The substitution energy, distance to the site's neighbours and change in volume per atom of point defects in crystals that contain tin

Calculated substitution energy, distance to the site's neighbours and change in volume per atom are given for 7 point defects in crystals that contain tin. The calculations were done with MACE-MPA-0+D3(BJ) in MACE 0.3.16.

```
crystal	crystal structure	defect	substitution energy (eV)	mean distance to neighbours (Å)	change in volume (%)
SiSnS4	P-4m2	Br-doped, cell of 24 atoms	0.4	2.4539	2.507
Ba2ZrSnO6	Fm-3m	Sb-doped, cell of 40 atoms	0.7	2.0260	-0.198
HfPtSnSe6	P3m1	Bi-doped, cell of 36 atoms	0.8	2.8436	-0.757
Si3Sn2C5	R3m	B-doped, cell of 30 atoms	1.9	1.8181	-1.892
TiSnSeS3	P3m1	In-doped, cell of 36 atoms	2.8	2.7095	1.674
SnS2	P6_3mc	Ag-doped, cell of 24 atoms	3.1	2.5310	-1.929
GeSnO4	P2/c	Cl-doped, cell of 24 atoms	3.4	2.3537	5.931
```

Of all entries, the substitution energy of Cl-doped GeSnO4 is highest (3.4 eV). That of Br-doped SiSnS4 is lowest (0.4 eV). For these crystals, the distance to the site's neighbours cannot be told from the substitution energy. No clear relation is found. The defects are neutral. Their energies are given for atoms exchanged with the pure elements.